**On the density and mean nearest-neighbour distance of crystals that contain gallium**

For 10 crystals that contain gallium, the density and mean nearest-neighbour distance were calculated with HISS in the unnamed code, and the results are collected in the following table.

```
crystal	density (g/cm³)	mean nearest-neighbour distance (Å)
GaCu5Hg2 (Fmmm)	11.33	2.592
AlGaCu10Hg4 (Cmmm)	11.04	2.589
GaNi4Sn2Sb (I4/mmm)	8.26	2.471
GaN (rock salt)	7.62	2.089
LaGaO3 (R-3c)	7.35	2.054
GaAgO2 (R-3m)	7.35	2.011
GaIn3N4 (P-43m)	6.95	2.029
Ga4C3 (R-3m)	6.19	1.994
Ga4Sb3P (P-43m)	5.38	2.498
Li3AlGa2O6 (P-31m)	4.55	1.985
```

The mean nearest-neighbour distance and the density are broadly related in the same sense, a larger mean nearest-neighbour distance usually going with a higher density. An exception is provided by Ga4Sb3P and GaAgO2. The mean nearest-neighbour distance is larger for Ga4Sb3P, at 2.498 Å compared with 2.011 Å, yet the density of Ga4Sb3P is lower, at 5.38 g/cm³ compared with 7.35 g/cm³. The highest density in the table is found for GaCu5Hg2 (11.33 g/cm³), and the lowest density for Li3AlGa2O6 (4.55 g/cm³).